All values in the table come from r2SCAN+rVV10 calculations in VASP, and they cover the minimum direct gap and electron affinity of 14 films that contain indium. Relaxation of the structures was done earlier, with PBEsol.

\begin{tabular}{lrrrr}
\hline
crystal & crystal structure & film & minimum direct gap (eV) & electron affinity (eV) \\
\hline
InN(10-10) & wurtzite & 9.2 Å & 0.5 & 4.8 \\
AlGaInN3(010) & Cm & 14.7 Å & 1.6 & 3.8 \\
In2TeS(100) & Pmn2\_1 & 4.2 Å & 1.4 & 4.3 \\
Sc4InN5(001) & I4/m & 6.8 Å & 1.6 & 2.5 \\
Al3InBi3As(010) & Cm & 8.9 Å & 1.2 & 3.9 \\
GaInSe2(100) & Pmn2\_1 & 6.0 Å & 0.8 & 4.9 \\
In2SbAs(110) & – & 9 Å, Sb at the surface & 0.9 & 3.8 \\
CsInSe3(100) & P2\_1/c & 8.0 Å & 2.2 & 2.7 \\
AlIn2Sb2As(11-20) & P3m1 & 6.6 Å & 0.7 & 4.6 \\
In5P3N2(110) & – & 10 Å, N at the surface & 0.2 & 4.7 \\
AlGaInP3(010) & Imm2 & 7.9 Å & 1.9 & 4.2 \\
Al3In2N5(001) & – & 10 Å, In at the surface & 1.6 & 1.6 \\
AlGaInAs3(11-20) & P3m1 & 6.2 Å & 0.8 & 4.8 \\
InSb(110) & zinc blende & 9.2 Å & 1.1 & 3.8 \\
\hline
\end{tabular}

- In terms of electron affinity, the range runs from 1.6 eV for Al3In2N5(001) up to 4.9 eV for GaInSe2(100).
- Where the minimum direct gap is larger, the electron affinity tends to be smaller.
- In2TeS(100) doesn't follow this. Its minimum direct gap is larger than that of In2SbAs(110) (1.4 eV against 0.9 eV), yet its electron affinity, 4.3 eV, is larger than the 3.8 eV of In2SbAs(110).